The table lists the net spin moment per atom, surface energy and mean nearest-neighbour distance of 10 films with (0001) faces, all calculated with PBE in VASP.

```
crystal         crystal structure    film  net moment per atom (μB)  surface energy (J/m²)  mean nearest-neighbour distance (Å)
GdCl3(0001)                P6_3/m   4.1 Å                      1.75                 -0.002                                 2.74
Fe2Ni9Pt(0001)              P-3m1  18.6 Å                      0.99                  2.095                                 2.50
FeCo2(0001)             CdI2 type  12.3 Å                      1.98                  2.216                                 2.49
VSi2(0001)                 P6_422   8.5 Å                      0.24                  2.109                                 2.48
Ni(0001)                      hcp  16.3 Å                      0.63                  1.829                                 2.48
Fe3Co2(0001)                 R-3m  12.3 Å                      2.29                  2.556                                 2.39
Fe4CoNi2(0001)               R-3m  17.2 Å                      2.01                  2.088                                 2.39
Fe2Ni(0001)                 P-3m1   4.9 Å                      2.14                  2.096                                 2.36
Fe3Ni2(0001)                 R-3m   4.1 Å                      1.98                  2.164                                 2.34
TiCoO3(0001)                  R-3  14.0 Å                      0.60                  0.721                                 1.91
```

At the top of the mean nearest-neighbour distance range stands GdCl3(0001) with 2.74 Å. At the bottom stands TiCoO3(0001) with 1.91 Å. Sorting the crystals by net spin moment per atom gives no recognizable pattern in the mean nearest-neighbour distance.